## Computed band gap and effective electron mass, crystals that contain bromine

Listed below are 8 crystals that contain bromine with their band gap and effective electron mass. All values were calculated with revPBE, using FLEUR. Before these calculations, each structure was relaxed using PBE.

| crystal | structure | band gap (eV) | electron mass (mₑ) |
|---|---|---|---|
| Ag4Br3Cl | Pm-3m | 0.77 | 0.2 |
| In3I2Br | P-6m2 | 1.17 | 0.2 |
| CsPbBr3 | cubic perovskite | 1.87 | 0.2 |
| Na4Br3Cl | Pm-3m | 4.53 | 0.4 |
| Li4Br3Cl | Pm-3m | 5.36 | 0.4 |
| TlBr | zinc blende | 3.11 | 0.7 |
| LiCrAsBr | P3m1 | 0.51 | 1.0 |
| LiNiBrO6 | P312 | 1.06 | 1.7 |

Taking the 3 crystals that contain lithium, the effective electron mass averages 1.0 mₑ, against 0.3 mₑ for the remainder. Knowing the band gap of a crystal in this table says little about its effective electron mass.